### A table of point defects in crystals that contain zinc with distance to the site's neighbours and maximum atomic spin moment

We ran PBEsol in VASP on 7 point defects in crystals that contain zinc. What came out is the distance to the site's neighbours and maximum atomic spin moment you see in the table.

| crystal | crystal structure | defect | mean distance to neighbours (Å) | max. spin moment of an atom (μB) |
|---|---|---|---|---|
| ZnSiO3 | R3m | Ga-doped, cell of 35 atoms | 1.997 | 0.05 |
| MgZnO2 | P-6m2 | 6.25% N | 2.045 | 0.27 |
| Mg2ZnO3 | P-3m1 | Ag-doped, cell of 24 atoms | 2.248 | 0.41 |
| ZnCdO2 | Cm | 12.5% Cu | 1.980 | 0.57 |
| ZnNiSb | half-Heusler | Fe-doped, cell of 24 atoms | 2.542 | 1.55 |
| Zn2Co3 | P3m1 | 16.7% Al | 2.591 | 1.62 |
| Mg2ZnAuSn2 | R3m | Mn-doped, cell of 24 atoms | 2.715 | 3.84 |

For the distance to the site's neighbours, the two ends are Mn-doped Mg2ZnAuSn2 at 2.715 Å and ZnCdO2 with 12.5% Cu at 1.980 Å. Put the distance to the site's neighbours next to the maximum atomic spin moment. Mostly, when one goes up, so does the other. But look at MgZnO2 with 6.25% N and ZnCdO2 with 12.5% Cu. MgZnO2 with 6.25% N has the larger distance to the site's neighbours, 2.045 Å against 1.980 Å. Yet its maximum atomic spin moment is smaller: 0.27 μB against 0.57 μB.